We report the calculated lattice parameter a and transverse speed of sound of 6 crystals of space group P3m1 that contain arsenic. All values come from PET-OMAD-S+D3(BJ) runs in UPET 0.3.1.

```json
[
  {"crystal": "In2AsP", "a (Å)": 4.18, "transverse speed of sound (km/s)": 2.24},
  {"crystal": "Ga2AsP", "a (Å)": 3.87, "transverse speed of sound (km/s)": 2.88},
  {"crystal": "Al3AsPN", "a (Å)": 3.61, "transverse speed of sound (km/s)": 3.38},
  {"crystal": "AlGaIn4As6", "a (Å)": 4.15, "transverse speed of sound (km/s)": 2.23},
  {"crystal": "AlIn2As3", "a (Å)": 4.16, "transverse speed of sound (km/s)": 2.29},
  {"crystal": "Al2AsP", "a (Å)": 3.90, "transverse speed of sound (km/s)": 3.46}
]
```

The largest lattice parameter a belongs to In2AsP (4.18 Å), the smallest to Al3AsPN (3.61 Å). Crystals with a larger lattice parameter a tend to have a lower transverse speed of sound. Compared with AlGaIn4As6, In2AsP has a larger lattice parameter a, 4.18 Å against 4.15 Å, and nevertheless a higher transverse speed of sound, 2.24 km/s against 2.23 km/s. The mean lattice parameter a is 4.16 Å among the 3 crystals that contain indium and 3.79 Å among the others.